SevenNet was used with SevenNet-l3i5 to calculate the mean nearest-neighbour distance and surface energy of 7 films with (001) faces that contain silicon. The table gives the results.

| crystal | crystal structure | film | mean nearest-neighbour distance (Å) | surface energy (J/m²) |
|---|---|---|---|---|
| NiSi(001) | Pnma | 8.3 Å | 2.284 | 1.6 |
| CoNiSi(001) | Pnma | 10.5 Å | 2.286 | 2.2 |
| Mn2SiGe(001) | P2_1 | 9.2 Å | 2.364 | 1.7 |
| NiRuSiGe(001) | P2_1 | 14.3 Å | 2.366 | 1.2 |
| LaMnSi2(001) | Cmcm | 4.0 Å | 2.565 | 1.4 |
| TiSiGe(001) | C2/c | 10.9 Å | 2.585 | 1.4 |
| LaSi(001) | Pnma | 11.9 Å | 2.756 | 0.8 |

The surface energy tends to fall as the mean nearest-neighbour distance rises. It is mostly lower where the mean nearest-neighbour distance is larger. TiSiGe(001) and NiRuSiGe(001) break the tendency. With 2.585 Å, the mean nearest-neighbour distance of TiSiGe(001) is larger than the 2.366 Å of NiRuSiGe(001). Its surface energy, 1.4 J/m², is higher than the 1.2 J/m² of NiRuSiGe(001).